I computed the formation energy and volume per atom of 16 crystals that contain cadmium at the MACE-MPA-0 level with MACE 0.3.16, and the table below summarizes the values. The column with the mean atomic mass is determined by the formula of each crystal rather than by the calculations.

| crystal | structure | mean atomic mass (u) | formation energy (eV/atom) | volume per atom (Å³) |
|---|---|---|---|---|
| CdPb6Te5Se2 | R3m | 154 | -0.32 | 43.46 |
| MgCd2Te3 | P3m1 | 105 | -0.62 | 36.06 |
| CdSn2Te2Se | P2_1/m | 114 | -0.35 | 29.75 |
| Cd2TeSe | Amm2 | 108 | -0.41 | 28.53 |
| CdSn2TeSe2 | Imm2 | 106 | -0.39 | 28.10 |
| CdCu2SiSe4 | Pmn2_1 | 73 | -0.39 | 23.23 |
| Mg2ZnCdSe4 | P4mm | 68 | -0.83 | 21.35 |
| Li6In5Cd | P3m1 | 61 | -0.28 | 19.85 |
| CdFe2Hg | Heusler | 106 | 0.48 | 16.54 |
| MgZnCd4O6 | P3m1 | 53 | -1.45 | 15.39 |
| Mg2Cd3O5 | Cm | 47 | -1.77 | 14.89 |
| ZnCdO2 | Cm | 52 | -1.33 | 14.56 |
| BeCd3O4 | Cm | 51 | -1.41 | 13.95 |
| HfCd2O4 | Pbam | 67 | -2.21 | 13.60 |
| MgZn2CdO4 | R3m | 41 | -1.72 | 13.42 |
| ZnCd2O3 | P-3m1 | 56 | -1.22 | 12.39 |

Looking at the mean atomic masses and volumes per atom together, a higher mean atomic mass is mostly accompanied by a larger volume per atom. This does not hold for ZnCd2O3 and Mg2Cd3O5. Although the mean atomic mass of ZnCd2O3 is higher (56 u compared with 47 u), its volume per atom of 12.39 Å³ is smaller than the 14.89 Å³ of Mg2Cd3O5. Another exception concerns HfCd2O4 and MgZnCd4O6. Although the mean atomic mass of HfCd2O4 is higher (67 u compared with 53 u), its volume per atom (13.60 Å³) is smaller than that of MgZnCd4O6 (15.39 Å³). The 5 crystals that contain tellurium have a mean volume per atom of 33.18 Å³, compared with 16.29 Å³ for the others. The volume per atom ranges from 12.39 Å³ for ZnCd2O3 to 43.46 Å³ for CdPb6Te5Se2. For MgCd2Te3 and CdFe2Hg I obtain nearly equal mean atomic masses (105 u and 106 u) but distinctly different volumes per atom, namely 36.06 Å³ and 16.54 Å³.